## Calculated gap between filled and empty levels and maximum atomic spin moment of point defects in crystals that contain nitrogen

The table below lists gap between filled and empty levels and maximum atomic spin moment for 7 point defects in crystals that contain nitrogen. All values were calculated at the HSE03 level with VASP. Structures were taken from a prior relaxation with PBEsol.

```
crystal  crystal structure                      defect  gap between filled and empty levels (eV)  max. spin moment of an atom (μB)
Si3N4                I-43d   B-doped, cell of 28 atoms                                     0.000                             0.088
CsCSN                 Pnma                       25% B                                     1.111                             0.449
Al2GaN3               P3m1  Hg-doped, cell of 24 atoms                                     0.000                             0.243
ScAl3N4               P3m1  Si-doped, cell of 32 atoms                                     0.000                             0.139
Si2GeN4             P2_1/m  Ga-doped, cell of 28 atoms                                     0.000                             0.274
SiGeN2O               P2_1                       25% B                                     0.076                             0.402
MgSiN2              Pna2_1                      25% Al                                     0.000                             0.157
```

The largest maximum atomic spin moment in the table belongs to CsCSN with 25% B (0.449 μB), the smallest to B-doped Si3N4 (0.088 μB). A larger maximum atomic spin moment mostly goes with a larger gap between filled and empty levels in this set.